For 6 crystals of space group Pm, the mean nearest-neighbour distance and lattice parameter b were calculated with PBEsol in the unnamed plane-wave code. The values are given below. Mean atomic masses are taken from the formulas, not from the calculations.

| crystal | mean nearest-neighbour distance (Å) | b (Å) | mean atomic mass (u) |
|---|---|---|---|
| FeCo3B4 | 1.95 | 3.03 | 34 |
| Ga3BP2N2 | 1.95 | 2.70 | 39 |
| Ga3BAs2N2 | 1.95 | 2.77 | 50 |
| Ga3BSb2N2 | 2.03 | 2.82 | 61 |
| In2Ag2SO3 | 2.19 | 3.41 | 66 |
| In2Ag2S3O | 2.30 | 3.67 | 70 |

Where the lattice parameter b is larger, the mean nearest-neighbour distance is mostly larger too. FeCo3B4 and Ga3BSb2N2 run against this. FeCo3B4 has the larger lattice parameter b (3.03 Å against 2.82 Å), but its mean nearest-neighbour distance, 1.95 Å, is smaller than the 2.03 Å of Ga3BSb2N2.

With only one element changing down its group, the lattice parameter b increases throughout: Ga3BP2N2 2.70 Å, Ga3BAs2N2 2.77 Å, Ga3BSb2N2 2.82 Å. Of all entries, the lattice parameter b is largest for In2Ag2S3O, at 3.67 Å, and smallest for Ga3BP2N2, at 2.70 Å.